Calculated density of states near the Fermi level, mean nearest-neighbour distance and formation energy of crystals that contain hafnium

This exercise uses 6 crystals that contain hafnium. Their density of states near the Fermi level, mean nearest-neighbour distance and formation energy come from calculations with LDA in VASP 6.6.1.

| crystal | structure | DOS within 0.2 eV of the Fermi level (states/eV per atom) | mean nearest-neighbour distance (Å) | formation energy (eV/atom) |
|---|---|---|---|---|
| Mg3Hf3Tl2 | Amm2 | 0.62 | 2.9476 | -0.009 |
| HfTaC2 | P-3m1 | 0.29 | 2.2747 | -0.398 |
| Zr2HfNbSi4 | Pm | 0.39 | 2.5417 | -0.887 |
| HfIrSi | P-62m | 0.47 | 2.5374 | -1.112 |
| HfMoCO | P3m1 | 0.39 | 2.1955 | -1.213 |
| Hf2CO | R-3m | 0.26 | 2.2394 | -2.051 |

There is a trend. A larger mean nearest-neighbour distance tends to go with a higher density of states near the Fermi level. Compare HfTaC2 and HfMoCO. The mean nearest-neighbour distance is larger for HfTaC2, 2.2747 Å against 2.1955 Å. Still, the density of states near the Fermi level of HfTaC2 is lower, 0.29 states/eV per atom against 0.39 states/eV per atom. Split the table in two. The 3 crystals that contain carbon have a mean density of states near the Fermi level of 0.31 states/eV per atom. The rest have 0.49 states/eV per atom. Of all the crystals, Mg3Hf3Tl2 has the highest density of states near the Fermi level. It is 0.62 states/eV per atom. At the other end stands Hf2CO, with 0.26 states/eV per atom.